Band gaps of crystals of space group R3m that contain oxygen

Calculations with PBEsol, run in ABINIT, provide the band gaps of the 7 crystals of space group R3m that contain oxygen in the table below. The formula alone fixes the mean atomic mass, so this column does not depend on the calculations.

```
crystal      band gap (eV)  mean atomic mass (u)
LuGaO3                1.33                 58.54
ZnGaTlO4              0.39                 57.64
MgGa3InCdO8           1.88                 42.05
LiHO                  4.78                  7.98
NaHO                  3.42                 13.33
MgScGaO4              3.26                 29.00
KHO                   3.50                 18.70
```

When we move to crystals whose band gap is larger, the mean atomic mass mostly becomes lower. LuGaO3 runs against this tendency: its band gap is larger than that of ZnGaTlO4 (1.33 eV against 0.39 eV), yet its mean atomic mass is higher (58.54 u against 57.64 u). The band gap ranges from 0.39 eV for ZnGaTlO4 to 4.78 eV for LiHO. Splitting the table, we find a mean band gap of 1.71 eV for the 4 crystals that contain gallium and of 3.90 eV for all others. The band gaps here come from PBEsol, which usually gives smaller values than measurements do. Some of these crystals exist only on paper, and calculations like these cannot show whether all of them can be made.